Volume per atom and band gap in a set of crystals of space group C2

The following table gives the volume per atom and band gap for 12 crystals of space group C2. The values are results of r2SCAN calculations run in GPAW.

```
crystal	volume per atom (Å³)	band gap (eV)
Si3Ge3N8	10.45	3.5
Si2GeCO8	11.68	5.4
MgV2ZnF10	12.46	1.1
Zr3Ge3N8	12.72	2.0
TiSi2O6	14.26	4.8
Ti4Al3Si4Ge	15.14	0.0
HfSi2O6	15.23	5.8
ZrSi2O6	15.32	5.9
TaNb3P4	15.91	0.0
Ti2GeO6	16.25	4.3
Si3Ge	19.00	1.3
Zn4Hg2Te4SeS	28.02	0.7
```

Comparing the columns for volume per atom and band gap reveals no consistent trend. The crystals Zn4Hg2Te4SeS and Si3Ge3N8 mark the two ends of the range in volume per atom, with 28.02 Å³ and 10.45 Å³, respectively.